**Computed volume per atom, density and formation energy for a set of crystals of space group Amm2**

We compute the volume per atom, density and formation energy of 10 crystals of space group Amm2 with PBEsol, using GPAW, and collect the results in the table below. We obtain the mean atomic mass from the chemical formula, not from the calculations.

```
crystal	volume per atom (Å³)	density (g/cm³)	mean atomic mass (u)	formation energy (eV/atom)
Mg2CrMoO8	12.60	3.57	27.0	-2.24
NbGe2SbO6	15.04	5.03	45.6	-1.57
ZrTi9Ge6	16.00	6.21	59.9	-0.78
Sc3Cd2AgSn3	21.68	7.01	91.5	-0.42
TaCuSe3	19.95	8.01	96.3	-0.27
Ga5Ag3	16.92	8.25	84.0	-0.03
HgPb3Te3Se	31.58	8.44	160.5	-0.30
TiNbPb2O6	12.72	8.50	65.1	-2.22
Ti2Pd3WGe3	15.14	9.95	90.7	-0.49
Co3Pd2PtSi3	12.36	9.98	74.3	-0.54
```

The volume per atom and the mean atomic mass follow a common trend: where the volume per atom is larger, the mean atomic mass is usually higher too. NbGe2SbO6 and Co3Pd2PtSi3 illustrate a departure: the volume per atom is 15.04 Å³ for NbGe2SbO6 and 12.36 Å³ for Co3Pd2PtSi3, but the mean atomic mass of NbGe2SbO6 (45.6 u) is lower than that of Co3Pd2PtSi3 (74.3 u).